# Distance to the site's neighbours, change in volume per atom and maximum gap near the Fermi level in point defects in crystals that contain carbon

This table covers 10 point defects in crystals that contain carbon. Its columns hold the distance to the site's neighbours, change in volume per atom and maximum gap near the Fermi level, which we obtain from r2SCAN calculations in VASP.

```
crystal  crystal structure                      defect  mean distance to neighbours (Å)  change in volume (%)  max. gap near the Fermi level (eV)
Al6C3N2               R-3m  Sn-doped, cell of 44 atoms                             2.12                   1.4                               0.308
Si7SnC8                R3m                     4.76% P                             1.84                  −0.2                               0.670
TiSiC2              P6_3mc  In-doped, cell of 32 atoms                             2.19                   3.1                               1.072
CoCO3                 R-3c                     12.5% B                             1.38                  −0.8                               1.239
Al2CS                  R3m                      25% As                             2.38                   2.4                               1.366
SnC7                 P-43m  Al-doped, cell of 32 atoms                             1.82                  −3.3                               1.716
Mg2C3                 Pnnm                     8.33% O                             1.96                   1.1                               1.803
CaC2                  C2/c                     6.25% N                             1.19                  −2.0                               1.974
Y2CN2O2           P6_3/mmc  Si-doped, cell of 42 atoms                             1.57                   1.8                               2.425
SiC               wurtzite   N-doped, cell of 36 atoms                             1.91                  −0.4                               2.775
```

The change in volume per atom ranges from −3.3 % for Al-doped SnC7 to 3.1 % for In-doped TiSiC2. On the whole, the crystals with the larger change in volume per atom also have the larger distance to the site's neighbours. Compare Si-doped Y2CN2O2 and N-doped SiC. The change in volume per atom of Si-doped Y2CN2O2 is larger, 1.8 % against −0.4 %, but its distance to the site's neighbours is smaller: 1.57 Å against 1.91 Å.